We consider 19 films that contain hafnium. Their surface energy and mean nearest-neighbour distance were calculated with UPET 0.3.1 at the PET-OMAD-S level and are listed below.

```
crystal	crystal structure	film	surface energy (J/m²)	mean nearest-neighbour distance (Å)
ZrHfO4(100)	Pmmn	7.1 Å	1.141	2.0044
Hf2Cu(001)	I4/mmm	11.0 Å	2.279	2.7629
Zr3Hf3SiC2N3(010)	Cm	15.0 Å	3.214	2.2044
HfTa2C3(110)	I4/mmm	6.7 Å	1.743	2.1790
HfTi3N2(010)	Amm2	10.4 Å	2.063	2.0693
HfTaN2(11-20)	P-6m2	9.0 Å	2.494	2.1239
Zr2HfMoC4(010)	Cm	6.5 Å	3.081	2.0955
SrHfO3(100)	I4/mcm	11.6 Å	1.252	2.1069
ZrHf2C3(10-10)	P-3m1	5.7 Å	3.823	2.1284
Hf4CN2(100)	I-4m2	4.5 Å	1.677	2.1921
HfNbAlC(10-10)	P-3m1	11.1 Å	2.572	2.3247
HfSi(001)	Pnma	13.1 Å	2.330	2.5511
Hf2CN(11-20)	R-3m	8.1 Å	3.281	2.1659
Hf3C2N(001)	Immm	4.9 Å	4.221	2.2223
HfPd3(0001)	P6_3/mmc	16.3 Å	1.683	2.7260
Hf3Ge2(100)	P4/mbm	3.5 Å	2.290	2.7061
ZrHfN2(11-20)	P-6m2	9.4 Å	2.520	2.1606
HfTiN(010)	Cmmm	3.8 Å	2.406	2.0908
Hf4CuAu(100)	C2/m	22.9 Å	2.416	2.8224
```

Hf3C2N(001) shows the highest surface energy in the table (4.221 J/m²), while the lowest belongs to ZrHfO4(100) (1.141 J/m²). Knowing the mean nearest-neighbour distance of a crystal in this table does not allow a reliable estimate of its surface energy. Zr3Hf3SiC2N3(010) (mean nearest-neighbour distance 2.2044 Å, surface energy 3.214 J/m²) and Hf4CN2(100) (mean nearest-neighbour distance 2.1921 Å, surface energy 1.677 J/m²) agree closely in the first property and differ clearly in the second. Separating the 8 crystals that contain carbon from the others gives mean surface energies of 2.952 J/m² and 2.079 J/m², respectively.